Unnamed-code calculations with r2SCAN give the electron affinity, mean nearest-neighbour distance and ionisation energy of the 11 films that contain tin listed here.

```
crystal          crystal structure                               film  electron affinity (eV)  mean nearest-neighbour distance (Å)  ionisation energy (eV)
HfSnO4(100)                   Cmmm                             13.6 Å                    5.73                               2.0217                   7.779
SnSeS(110)                    Imma                             13.5 Å                    5.28                               2.5820                   6.048
Ba2SnPbO6(100)                   –              9 Å, O at the surface                    5.24                               2.1535                   6.114
Si3SnCl(100)                     –  13 Å, H-capped, Cl at the surface                    5.03                               2.3001                   6.018
Cu2SnTe3(010)                 Imm2                              6.4 Å                    4.73                               2.5584                   4.773
BeSnAs2(110)                 I-42d                             15.8 Å                    4.52                               2.3428                   5.122
Sn2Te5(010)                   C2/m                              6.4 Å                    4.41                               2.8557                   4.468
Cd2SiSnP4(100)                 I-4                              8.6 Å                    4.10                               2.3610                   5.182
HfTiNi2Sn2(110)             Pmn2_1                             11.5 Å                    4.07                               2.5193                   4.149
BeCdSn2P4(100)                 I-4                             11.3 Å                    3.96                               2.3231                   5.067
Na6ZnSn2(010)                 C2/m                              5.5 Å                    2.22                               2.8373                   2.266
```

Where the ionisation energy is higher, the electron affinity is usually larger too. Counter to this, the electron affinity of Cd2SiSnP4(100) (4.10 eV) is smaller than that of Cu2SnTe3(010) (4.73 eV), although Cd2SiSnP4(100) has the higher ionisation energy (5.182 eV against 4.773 eV). HfSnO4(100) has the highest ionisation energy (7.779 eV), Na6ZnSn2(010) the lowest (2.266 eV).